## Density, mean nearest-neighbour distance and minimum direct gap computed for crystals of space group I-4 that contain selenium

What follows are calculated density, mean nearest-neighbour distance and minimum direct gap for 17 crystals of space group I-4 that contain selenium. I did the calculations in SIESTA at the PBEsol level.

```
crystal    density (g/cm³)  mean nearest-neighbour distance (Å)  minimum direct gap (eV)
Al4SeC2S               3.1                               2.0886                     1.35
AlCu2BSe4              5.1                               2.2171                     1.54
GaCu2BSe4              5.6                               2.2206                     0.99
InCu2BSe4              5.7                               2.2483                     0.66
AlPSe4                 4.0                               2.2830                     1.48
In4SeC2S               5.8                               2.3058                     0.53
GaCuSiSe4              4.9                               2.3536                     1.40
LiGaSiSe4              4.1                               2.3612                     2.64
GaAgSiSe4              4.9                               2.3795                     1.67
GaAuSiSe4              5.9                               2.3827                     1.08
HgAl2Se4               5.2                               2.4634                     1.59
Ga2CdSe4               5.3                               2.4702                     1.36
Ga2HgSe4               6.2                               2.4721                     1.00
GaInCdSe4              5.4                               2.5094                     1.04
ZnIn2Se4               5.4                               2.5360                     0.90
Mg5Te4Se               3.7                               2.7017                     2.35
Cd5Te4Se               5.8                               2.7326                     0.68
```

Where the minimum direct gap is larger, the density is mostly lower. An exception I noticed is HgAl2Se4: its minimum direct gap of 1.59 eV is above the 1.35 eV of Al4SeC2S, but its density, 5.2 g/cm³, is higher than the 3.1 g/cm³ I get for Al4SeC2S.